**Density, density of states near the Fermi level and mean nearest-neighbour distance in crystals that contain silicon, computed values**

Below are 9 crystals that contain silicon. We calculated their density, density of states near the Fermi level and mean nearest-neighbour distance with PBE, using CP2K. The mean atomic mass does not come from the calculations. You can get it from the formula alone.

| crystal | density (g/cm³) | DOS within 0.2 eV of the Fermi level (states/eV per atom) | mean nearest-neighbour distance (Å) | mean atomic mass (u) |
|---|---|---|---|---|
| Co2Pt2Si3Ge (Pm) | 9.9 | 0.20 | 2.34 | 83 |
| Ni3IrSi2Ge2 (I4mm) | 8.9 | 0.24 | 2.44 | 71 |
| Mo3Si (Pm-3n) | 8.8 | 0.44 | 2.53 | 79 |
| TiPtSi2 (P4/mmm) | 8.6 | 0.59 | 2.68 | 75 |
| Nb3WSi4 (Pm) | 7.8 | 0.60 | 2.54 | 72 |
| CoIr2Si6 (I4/mmm) | 7.7 | 0.36 | 2.40 | 68 |
| TiWSi2 (R-3m) | 7.5 | 0.56 | 2.52 | 72 |
| Ti2Mo2Si3Ge (Pm) | 6.0 | 0.56 | 2.58 | 56 |
| NiSiAs (half-Heusler) | 5.8 | 0.59 | 2.47 | 54 |

TiPtSi2 has the largest mean nearest-neighbour distance in the table, with 2.68 Å. Co2Pt2Si3Ge has the smallest mean nearest-neighbour distance, with 2.34 Å. Crystals with a higher density of states near the Fermi level tend to have a larger mean nearest-neighbour distance as well. Compare NiSiAs (density of states near the Fermi level 0.59 states/eV per atom, mean nearest-neighbour distance 2.47 Å) with Mo3Si (density of states near the Fermi level 0.44 states/eV per atom, mean nearest-neighbour distance 2.53 Å). NiSiAs has the higher density of states near the Fermi level, yet the smaller mean nearest-neighbour distance.

Measured volumes are usually slightly smaller than those from PBE. This makes the calculated densities slightly too low.